## Effective hole mass and band gap of crystals that contain mercury

Calculation setup: LDA, code VASP 6.6.1. The table gives effective hole mass and band gap for 6 crystals that contain mercury.

| crystal | structure | hole mass (mₑ) | band gap (eV) |
|---|---|---|---|
| MgZn4HgS6 | R3m | 0.5 | 1.0 |
| MgZn3HgS5 | R3m | 0.5 | 0.9 |
| HgCN2 | R-3m | 0.6 | 0.6 |
| MgCdHgTe3 | Imm2 | 0.1 | 0.6 |
| Be2Cd2HgTe5 | R3m | 0.2 | 0.5 |
| Hg4PbSe5 | Imm2 | 1.9 | 0.5 |

3 of the crystals contain magnesium. Their mean band gap is 0.8 eV, compared with 0.5 eV for the rest. Sorted by band gap, the effective hole mass values are scattered without a clear pattern.